Below are the volume per atom, formation energy and density of 11 crystals of space group P-6m2, all calculated in VASP at the rVV10 level.

| crystal | volume per atom (Å³) | formation energy (eV/atom) | density (g/cm³) |
|---|---|---|---|
| AlB2N3 | 10.853 | -0.5951 | 2.3 |
| Al3BN4 | 12.453 | -0.7201 | 2.5 |
| B2SbN | 16.354 | 1.5871 | 4.0 |
| InB2N3 | 11.772 | 0.0804 | 4.2 |
| ZrMoS4 | 20.591 | -1.1437 | 4.2 |
| NbVMo2S8 | 18.736 | -1.0067 | 4.4 |
| BePbS2 | 25.268 | -0.5820 | 4.6 |
| YPbAsI2 | 44.885 | -0.6434 | 4.6 |
| Ti4AlPbC2 | 15.068 | -0.6021 | 6.2 |
| HfTi3AlN3 | 12.228 | -1.4751 | 6.6 |
| HfAlRu3N3 | 12.275 | -0.2097 | 9.3 |

The density is highest for HfAlRu3N3, at 9.3 g/cm³, and lowest for AlB2N3, at 2.3 g/cm³. These data show no clear trend of volume per atom with density.

Density is the mean atomic mass divided by the volume per atom. With mass in u and volume in Å³, multiplying by 1.6605 gives g/cm³. The 4 crystals that contain boron have a mean density of 3.2 g/cm³, the others one of 5.7 g/cm³.